The table lists the Debye temperature and shear modulus of 11 crystals of three elements, which we calculate with SevenNet-l3i5 in SevenNet.

```
crystal            elastic Debye temperature (K)  shear modulus (GPa)
MnCo9Pt2 (P-3m1)                             411                91.52
MoSi2C3 (Imm2)                               601                74.74
TiNbC (P3m1)                                 465                69.40
Ti3NbCo8 (R3m)                               408                62.97
Mg2Hf3O8 (P6_3mc)                            405                58.05
HfRuSi2 (Pmma)                               336                56.08
BaTiO3 (R3m)                                 355                36.77
V12AlSn3 (Fm-3)                              315                36.70
NaReO4 (I4_1/a)                              190                 9.97
NiAuSn8 (C222)                               117                 8.30
FeRu2Bi (Heusler)                             82                 4.49
```

The table places MoSi2C3 at the top in Debye temperature, with 601 K, and FeRu2Bi at the bottom, with 82 K. Where the shear modulus is higher, the Debye temperature is usually higher too. MnCo9Pt2 and MoSi2C3 run against this tendency: MnCo9Pt2 has the higher shear modulus of the two (91.52 GPa against 74.74 GPa), yet its Debye temperature, 411 K, is lower than that of MoSi2C3, 601 K.